Runs with PBE in VASP give the effective hole mass and band gap of 8 crystals of three elements shown below. With PBE, calculated band gaps tend to fall below measured values.

| crystal | hole mass (mₑ) | band gap (eV) |
|---|---|---|
| MgTiO3 (R3m) | 1.5 | 2.3 |
| Si3CO8 (Cmmm) | 1.5 | 2.0 |
| CsAlH4 (I-4m2) | 1.4 | 4.5 |
| ScNbO4 (P-4m2) | 1.4 | 1.9 |
| Hf5SnN8 (F-43m) | 0.6 | 0.9 |
| Al4SbAs3 (Cm) | 0.2 | 1.0 |
| Zn6HgTe7 (R3m) | 0.2 | 0.4 |
| GaIn5P6 (P3m1) | 0.1 | 0.4 |

Crystals that contain oxygen (3 in the table) average 1.5 mₑ in effective hole mass, against 0.5 mₑ for the others. Sorting by band gap roughly sorts by effective hole mass too: the larger the band gap, the larger the effective hole mass, on the whole. Compare CsAlH4 with Si3CO8: the band gap of CsAlH4 is larger at 4.5 eV (against 2.0 eV), but its effective hole mass of 1.4 mₑ is smaller than the 1.5 mₑ of Si3CO8.